Below are maximum zone-centre phonon frequency without LO shift and mean nearest-neighbour distance for 10 crystals that contain zinc, as obtained from calculations with SevenNet-l3i5+D3(BJ) in SevenNet.

| crystal | structure | max. phonon at Γ, no LO shift (cm⁻¹) | mean nearest-neighbour distance (Å) |
|---|---|---|---|
| ZnGeN2 | R3m | 770 | 1.88 |
| LaScZnO4 | I4mm | 696 | 1.98 |
| Mg4ZnO5 | R-3m | 634 | 2.10 |
| InGaZnO4 | R3m | 617 | 2.00 |
| ScZnInO4 | R3m | 602 | 2.04 |
| Mg3ZnF8 | Pmmm | 512 | 2.00 |
| ZnSn5O6 | Pm | 478 | 2.15 |
| Zn4Cd3Se3S4 | R3m | 322 | 2.42 |
| ZnO | rock salt | 220 | 2.15 |
| Zn3CdHg2Te6 | Cm | 179 | 2.70 |

The data show a tendency for mean nearest-neighbour distance to decrease as maximum zone-centre phonon frequency without LO shift increases: entries with a higher maximum zone-centre phonon frequency without LO shift mostly have a smaller mean nearest-neighbour distance. Compared with Mg3ZnF8, Mg4ZnO5 has a higher maximum zone-centre phonon frequency without LO shift (634 cm⁻¹ against 512 cm⁻¹) but a larger mean nearest-neighbour distance (2.10 Å against 2.00 Å), contrary to the tendency. Of all entries, ZnGeN2 shows the highest maximum zone-centre phonon frequency without LO shift (770 cm⁻¹) and Zn3CdHg2Te6 the lowest (179 cm⁻¹).